**Calculated band gap and formation energy for crystals of space group R-3m**

Calculated data: band gap and formation energy of 6 crystals of space group R-3m. Method: PBE. Program: Quantum ESPRESSO 7.5. The mean atomic mass is given for reference. It follows directly from the formula.

```
crystal     mean atomic mass (u)  band gap (eV)  formation energy (eV/atom)
In2CN                      63.91          0.000                      0.9022
Al4CoNiRu2                 53.46          0.000                     -0.6597
Li4IN                      28.11          1.752                     -0.6701
Sc8AlInN10                 32.08          0.339                     -1.5801
TlCd3                     135.40          0.000                      0.0415
Y6ScInN8                   50.33          0.445                     -1.4784
```

A larger band gap mostly goes with a lower mean atomic mass in this table. An example that breaks the trend is Y6ScInN8, whose band gap of 0.445 eV is larger than the 0.339 eV of Sc8AlInN10, but whose mean atomic mass of 50.33 u is higher than the 32.08 u of Sc8AlInN10.